The following values of density of states near the Fermi level, defect formation energy and maximum shift of a host atom were obtained from PBE calculations in the unnamed code for 11 titanium vacancies.

| crystal | crystal structure | defect | DOS within 0.4 eV of the Fermi level (states/eV per atom) | defect formation energy (eV) | max. shift of a host atom (Å) |
|---|---|---|---|---|---|
| HfTi5W2C8 | C2/m | Ti vacancy (site 1 of 3), cell of 31 atoms | 0.29 | 6.768 | 0.09 |
| TiTaAlC | P6_3mc | Ti vacancy, cell of 31 atoms | 0.38 | 4.820 | 0.07 |
| Ti2Si3Ge | C2 | Ti vacancy (next to 3 Ge and 7 Si), cell of 35 atoms | 0.42 | 3.591 | 0.15 |
| TiReSi | P-62m | Ti vacancy, cell of 26 atoms | 0.52 | 4.475 | 0.15 |
| Ti5TlSe8 | C2/m | Ti vacancy (site 3 of 3), cell of 27 atoms | 0.59 | 2.177 | 0.63 |
| Ti2N | P4_2/mnm | Ti vacancy, cell of 23 atoms | 0.63 | 1.712 | 0.11 |
| ZrTi7N4 | Amm2 | Ti vacancy (site 2 of 4), cell of 23 atoms | 0.64 | 3.539 | 0.13 |
| Ti2SiGe | P2/m | Ti vacancy, cell of 23 atoms | 0.70 | 1.824 | 0.11 |
| TiVSi2 | Pmmm | Ti vacancy, cell of 31 atoms | 0.72 | 2.085 | 0.13 |
| TiSe | Pnma | Ti vacancy, cell of 31 atoms | 0.73 | 1.053 | 0.16 |
| Ti | hcp | Ti vacancy, cell of 35 atoms | 1.30 | 2.101 | 0.04 |

No clear connection between the maximum shift of a host atom and the defect formation energy can be seen among these crystals. Among these crystals, the maximum shift of a host atom of the Ti vacancy in Ti5TlSe8 is the largest, at 0.63 Å. That of the Ti vacancy in Ti is the smallest, at 0.04 Å. Only neutral defects are treated here, and the energies assume that atoms are exchanged with the pure elements.